The following values of gap between filled and empty levels and maximum shift of a host atom were obtained by calculation for 12 point defects in crystals that contain selenium. All calculations used PBE+D3(BJ) as implemented in VASP 6.6.1.

| crystal | crystal structure | defect | gap between filled and empty levels (eV) | max. shift of a host atom (Å) |
|---|---|---|---|---|
| Al2SeS | R3m | Al interstitial, cell of 29 atoms | 0.000 | 2.624 |
| SnSeS | P6_3mc | Se vacancy, +1.6% biaxial strain in the (0001) plane, cell of 23 atoms | 0.191 | 0.638 |
| In2SeS | P-3m1 | In interstitial, cell of 33 atoms | 0.000 | 0.374 |
| Sb2Te2Se | R3m | Li interstitial, cell of 36 atoms | 0.000 | 0.315 |
| HfSe2 | CdI2 type | H interstitial, −1.5% biaxial strain in the (0001) plane, cell of 28 atoms | 0.000 | 0.170 |
| Bi4Se3 | R-3m | Bi-on-Se antisite (6-fold site), cell of 28 atoms | 0.000 | 0.169 |
| Hf3TiSe8 | P2/m | Hf interstitial, cell of 25 atoms | 0.000 | 0.121 |
| Sb2TeSe2 | R-3m | Se-on-Te antisite, cell of 35 atoms | 0.078 | 0.097 |
| Bi2Sb2Te5Se | R3m | Bi-on-Sb antisite (next to 6 Te), cell of 30 atoms | 0.123 | 0.071 |
| ZrSe2 | CdI2 type | Se-on-Zr antisite, cell of 27 atoms | 0.228 | 0.057 |
| Sn2SeS3 | P3m1 | Se-on-Sn antisite (next to 3 S and 3 Se), cell of 24 atoms | 0.719 | 0.047 |
| Mo4Se3S5 | P3m1 | Se-on-S antisite (site 4 of 5), cell of 36 atoms | 0.584 | 0.046 |

As a tendency, the crystals whose gap between filled and empty levels is larger show a smaller maximum shift of a host atom. One departure from this concerns the Se vacancy in SnSeS and the Hf interstitial in Hf3TiSe8. Although the gap between filled and empty levels of the Se vacancy in SnSeS is larger, at 0.191 eV against 0.000 eV, its maximum shift of a host atom is larger, at 0.638 Å against 0.121 Å. The largest maximum shift of a host atom in the table is that of the Al interstitial in Al2SeS, at 2.624 Å, and the smallest is that of the Se-on-S antisite in Mo4Se3S5, at 0.046 Å.